For 11 crystals that contain lithium I computed the electronic permittivity and volume per atom with PBEsol in VASP. The table gives the results.

```
crystal         structure  electronic relative permittivity  volume per atom (Å³)
Li9P2N               R-3m                               5.7                  16.3
LiBr          zinc blende                               2.8                  24.5
LiInTe2             I-42d                               7.3                  32.4
CsLiTa2O6          P4/mmm                               5.9                  12.9
NaLi5Br2Cl4          C2/m                               3.1                  18.5
Na2LiN3O6            Imm2                               2.4                  12.2
Li9PN2               R-3m                               6.0                  13.5
Li2TaNbO6          P4/mmm                               5.7                  12.1
NaLiO        half-Heusler                               3.1                  11.4
Li5AgI6              P31m                               3.6                  32.0
LiTa2HO6               R3                               4.7                  10.9
```

- Of all entries, LiInTe2 shows the largest volume per atom, at 32.4 Å³, while the smallest volume per atom belongs to LiTa2HO6, at 10.9 Å³.
- In this table I see no clear relation between the electronic permittivity and the volume per atom.
- The mean volume per atom is 11.9 Å³ for the 5 crystals that contain oxygen and 22.9 Å³ for the remaining ones.